Below are the elastic constant C44, shear modulus and density of 10 crystals of four elements. All values come from MACE-MPA-0 calculations run in MACE 0.3.16.

| crystal | structure | C44 (GPa) | shear modulus (GPa) | density (g/cm³) |
|---|---|---|---|---|
| FeCo2Ni4Pt | P4mm | 126.0 | 96 | 10.669 |
| AlCuHg2Se4 | I-4 | 26.4 | 17 | 6.378 |
| Li2CdSiTe4 | I-4 | 14.7 | 10 | 4.351 |
| ScPbSe2I | I-4m2 | 9.3 | 13 | 4.991 |
| Na3TaH6O7 | R3 | 20.6 | 20 | 3.456 |
| ZrTaNbO6 | P3m1 | 121.4 | 75 | 7.849 |
| La3PrCl4O4 | I4mm | 22.3 | 30 | 5.436 |
| ScBiTeO2 | I4mm | 10.9 | 27 | 7.396 |
| TiTa3Nb4C4 | P3m1 | 64.2 | 92 | 10.075 |
| Sr2TiMnO6 | P4/mmm | 96.5 | 93 | 5.215 |

The highest density in the table belongs to FeCo2Ni4Pt, at 10.669 g/cm³, and the lowest to Na3TaH6O7, at 3.456 g/cm³. As a rule, a higher density goes along with a higher shear modulus in this table. For ScBiTeO2 and Sr2TiMnO6, things go the other way: ScBiTeO2 leads in density with 7.396 g/cm³ against 5.215 g/cm³, but its shear modulus is lower, at 27 GPa compared with 93 GPa. One more exception appears for ScPbSe2I and Na3TaH6O7. Even though ScPbSe2I has the higher density, 4.991 g/cm³ versus 3.456 g/cm³ for Na3TaH6O7, the shear modulus of ScPbSe2I is lower, with 13 GPa versus 20 GPa.